Computed longitudinal speed of sound, effective electron mass and Young's modulus of crystals of space group P3m1

We computed longitudinal speed of sound, effective electron mass and Young's modulus with LDA in Quantum ESPRESSO for 12 crystals of space group P3m1, and the table gives the results.

| crystal | longitudinal speed of sound (km/s) | electron mass (mₑ) | Young's modulus (GPa) |
|---|---|---|---|
| BeCd2Te2Se | 3.47 | 0.1 | 38 |
| MgCd2Te2Se | 3.53 | 0.1 | 40 |
| MgZn2Se3 | 4.47 | 0.1 | 63 |
| YGaN2 | 5.87 | 0.2 | 104 |
| Al4AsP3 | 7.22 | 0.3 | 113 |
| Al3AsP2 | 7.08 | 0.3 | 115 |
| Ga2BP3 | 7.01 | 0.4 | 169 |
| B6Sb5P | 6.41 | 0.4 | 224 |
| Y2Al3GaN6 | 8.16 | 0.4 | 290 |
| InB2N3 | 8.35 | 0.3 | 314 |
| Al3GaIn2N6 | 8.10 | 0.3 | 372 |
| Sc2Al3GaN6 | 9.84 | 0.5 | 409 |

As a rule, crystals with a higher longitudinal speed of sound here also have a higher Young's modulus, though not every pair follows it. The tendency does not hold for Al4AsP3 and B6Sb5P. The longitudinal speed of sound is 7.22 km/s for Al4AsP3 and 6.41 km/s for B6Sb5P, while the Young's modulus is 113 GPa and 224 GPa respectively, so the Young's modulus of Al4AsP3 is lower. Taking the 5 crystals that contain nitrogen on their own gives a mean Young's modulus of 298 GPa, against 109 GPa for the others. At one end of the Young's modulus range we find Sc2Al3GaN6 with 409 GPa, and at the other end BeCd2Te2Se with 38 GPa.